Calculations with PBEsol in VASP gave the defect formation energy and density of states near the Fermi level shown here. The set covers 13 point defects in crystals that contain vanadium.

\begin{tabular}{lrrrr}
\hline
crystal & crystal structure & defect & defect formation energy (eV) & DOS within 0.4 eV of the Fermi level (states/eV per atom) \\
\hline
NbVN2 & P-6 & V vacancy (site 3 of 3), cell of 35 atoms & 4.8 & 0.32 \\
VMnC2 & P-6m2 & V vacancy, cell of 35 atoms & 4.6 & 0.41 \\
TaVC2 & P4/mmm & V vacancy, cell of 31 atoms & 4.3 & 0.43 \\
TiVO4 & P-42\_1m & O vacancy (next to 2 Ti and 1 V), cell of 23 atoms & 3.9 & 0.40 \\
Zr3Hf2VN6 & C2 & Zr vacancy (site 1 of 3), cell of 35 atoms & 3.1 & 0.32 \\
VO2 & P4\_2/mnm & O interstitial, cell of 25 atoms & 2.4 & 0.51 \\
HfTiVN3 & P3m1 & Hf vacancy, cell of 23 atoms & 2.4 & 0.39 \\
VCrO3 & R3c & Cr vacancy, cell of 39 atoms & 1.4 & 0.40 \\
TaV2MoC4 & C2/m & Mo-on-V antisite, cell of 32 atoms & 1.1 & 0.46 \\
Ta2VC3 & I4/mmm & C vacancy (next to 5 Ta and 1 V), cell of 29 atoms & 0.5 & 0.46 \\
TaNb3V2C6 & C2/m & V-on-Nb antisite (site 1 of 2), cell of 36 atoms & 0.4 & 0.43 \\
TiNb2VN4 & P-3m1 & Nb-on-V antisite, cell of 32 atoms & 0.1 & 0.51 \\
V3Si & Pm-3n & V-on-Si antisite, cell of 32 atoms & -0.3 & 1.16 \\
\hline
\end{tabular}

In most cases, where the defect formation energy is higher, the density of states near the Fermi level is lower. The trend fails for the O interstitial in VO2 against the V-on-Nb antisite in TaNb3V2C6. Defect formation energy: 2.4 eV and 0.4 eV. Density of states near the Fermi level: 0.51 states/eV per atom and 0.43 states/eV per atom. The density of states near the Fermi level of the O interstitial in VO2 is higher despite the higher defect formation energy. The V vacancy in TaVC2 and the Hf vacancy in HfTiVN3 are another exception. The V vacancy in TaVC2 has the higher defect formation energy, 4.3 eV against 2.4 eV. Yet its density of states near the Fermi level is higher, 0.43 states/eV per atom against 0.39 states/eV per atom. Defect energies here are for neutral defects. Atoms are exchanged with the pure elements.